**Computed surface energy and band gap of films with (110) faces**

I ran LDA calculations in VASP for 10 films with (110) faces, and the table gives the surface energy and band gap that came out of them.

```
crystal        crystal structure    film  surface energy (J/m²)  band gap (eV)
TiFeCoRe(110)               P4mm   4.2 Å                   2.65           0.00
SrO(110)               rock salt   7.2 Å                   1.32           1.96
RbBr(110)              CsCl type  11.2 Å                   0.24           3.69
CdF2(110)               fluorite  11.2 Å                   0.75           2.88
Al5Co2(110)                 C2/m  10.4 Å                   1.98           0.00
Al2CoNi(110)              P4/mmm   5.9 Å                   2.15           0.00
Si2Sn(110)              I4_1/amd   8.7 Å                   1.16           0.00
ScAlN2(110)               P4/mmm  10.7 Å                   1.27           1.14
GaSb(110)            zinc blende  10.8 Å                   0.66           0.38
NbAs(110)                 I4_1md   6.1 Å                   2.27           0.00
```

The mean band gap is 0.00 eV for the 3 crystals that contain cobalt and 1.44 eV for all other crystals here. A larger band gap usually goes with a lower surface energy here. Compare SrO(110) with Si2Sn(110). Although SrO(110) has the larger band gap, 1.96 eV against 0.00 eV, its surface energy of 1.32 J/m² is higher than that of Si2Sn(110), 1.16 J/m².